Table of net spin moment per atom and volume per atom for crystals that contain phosphorus

The net spin moment per atom and volume per atom of 9 crystals that contain phosphorus are given in the table. All of them were obtained from calculations with PBE+U in VASP 6.6.1.

| crystal | net moment per atom (μB) | volume per atom (Å³) |
|---|---|---|
| Co2AgP2O8 (P2_1/c) | 0.00 | 12.38 |
| GdCu3P3 (P6_3/mmc) | 0.00 | 17.46 |
| CaCoP2O7 (P-1) | 0.00 | 12.28 |
| CoAgP2O7 (P2_1) | 0.00 | 13.23 |
| FeCo3P4O16 (Pm) | 0.04 | 11.74 |
| SrFePO5 (C2) | 0.21 | 14.06 |
| Eu2Cd2SiP (Pmmn) | 2.41 | 25.22 |
| Eu2CdP2 (Cmc2_1) | 2.80 | 26.50 |
| Gd4Mn2P5 (P-3m1) | 3.02 | 20.55 |

The 5 crystals that contain oxygen have a mean net spin moment per atom of 0.05 μB, the others one of 2.06 μB. There is a tendency for a larger volume per atom to go with a larger net spin moment per atom. It is a tendency, not a strict rule. An example that does not fit is GdCu3P3, whose volume per atom of 17.46 Å³ is larger than the 11.74 Å³ of FeCo3P4O16, while its net spin moment per atom, at 0.00 μB, is smaller than the 0.04 μB of FeCo3P4O16.